## Crystals that contain aluminium: calculated band gap and effective hole mass

We calculate the band gap and effective hole mass of 15 crystals that contain aluminium with MS2, using GPAW, and collect the results in the table below. Before these calculations, another method, PBE, relaxed the structures. The mean atomic mass is not a result of the calculations. It follows directly from the formula.

| crystal | structure | band gap (eV) | hole mass (mₑ) | mean atomic mass (u) |
|---|---|---|---|---|
| AlN | wurtzite | 4.41 | 0.648 | 20.49 |
| LiAlSiGeO6 | C2 | 4.44 | 2.196 | 23.06 |
| YAlN2 | R3m | 1.93 | 2.466 | 35.98 |
| Al3BAs2P2 | Pmm2 | 1.13 | 0.332 | 37.94 |
| AlB2SbP2 | P3m1 | 0.89 | 0.306 | 38.72 |
| Al3As2P | P3m1 | 1.76 | 0.349 | 43.63 |
| AlGa3P4 | Cm | 1.88 | 0.316 | 45.01 |
| Al4As3P | Amm2 | 1.69 | 0.298 | 45.46 |
| Al8As7P | Pm | 1.75 | 0.290 | 48.21 |
| AlGaInP3 | Imm2 | 1.85 | 0.269 | 50.74 |
| Al3InAs2P2 | Pm | 1.32 | 0.256 | 50.94 |
| Al3SbAsP | P3m1 | 0.91 | 0.285 | 51.43 |
| AlIn2As2P | Cm | 0.89 | 0.155 | 72.91 |
| GaAlSb2 | Pmc2_1 | 0.73 | 0.148 | 85.06 |
| AlGaAg2Te4 | I-4 | 0.87 | 0.217 | 102.86 |

Of all entries, YAlN2 shows the largest effective hole mass (2.466 mₑ) and GaAlSb2 the smallest (0.148 mₑ). You can see a tendency for the effective hole mass to be smaller where the mean atomic mass is higher.

The tendency breaks for YAlN2 and AlN. With 35.98 u against 20.49 u, the mean atomic mass of YAlN2 is higher, yet its effective hole mass (2.466 mₑ) is larger than that of AlN (0.648 mₑ). The mean effective hole mass is 0.286 mₑ for the 10 crystals that contain phosphorus and 1.135 mₑ for the rest.